Computed volume per atom and density for elemental crystals

What follows is a set of 6 elemental crystals, with the volume per atom and density of each worked out by calculation with PBE in the unnamed plane-wave code.

| crystal | volume per atom (Å³) | density (g/cm³) |
|---|---|---|
| Te (P4/mmm) | 32.8 | 6.5 |
| Mg (Fm-3m) | 28.2 | 1.4 |
| Cl (I4_1/amd) | 25.0 | 2.4 |
| Ge (Fmmm) | 19.5 | 6.2 |
| C (I4_1/acd) | 6.3 | 3.2 |
| C (C2) | 5.7 | 3.5 |

Plotting the density against the volume per atom for these crystals would give a scatter with no clear trend. Density is simply mean atomic mass over volume per atom. If the mass is given in u and the volume in Å³, multiplying their ratio by 1.6605 yields grams per cubic centimetre.